# Table of density and maximum zone-centre phonon frequency without LO shift for crystals of three elements

The following data cover 12 crystals of three elements. Their density and maximum zone-centre phonon frequency without LO shift were calculated with MACE-MPA-0+D3(BJ), using MACE.

| crystal | density (g/cm³) | max. phonon at Γ, no LO shift (cm⁻¹) |
|---|---|---|
| GaCuCl4 (C2/m) | 3.4 | 275 |
| MgGeO3 (P4mm) | 4.3 | 729 |
| LiYO2 (I4_1/amd) | 4.3 | 473 |
| BaLiF3 (cubic perovskite) | 5.2 | 380 |
| ScNbO4 (P-4m2) | 5.3 | 632 |
| GaCuSe2 (I-42d) | 5.6 | 240 |
| NbGaO4 (P-4m2) | 6.0 | 673 |
| MoSeS (P-6m2) | 6.0 | 472 |
| ZnCdO2 (P3m1) | 6.1 | 531 |
| ZrHfO4 (P2_1/c) | 7.2 | 752 |
| Hf3Ge3N8 (Imm2) | 8.8 | 777 |
| YPtBi (half-Heusler) | 11.1 | 157 |

Of the crystals listed, Hf3Ge3N8 has the highest maximum zone-centre phonon frequency without LO shift (777 cm⁻¹) and YPtBi the lowest maximum zone-centre phonon frequency without LO shift (157 cm⁻¹). There is no evident connection here between maximum zone-centre phonon frequency without LO shift and density. The 6 crystals that contain oxygen have a mean maximum zone-centre phonon frequency without LO shift of 632 cm⁻¹, against 384 cm⁻¹ for the rest.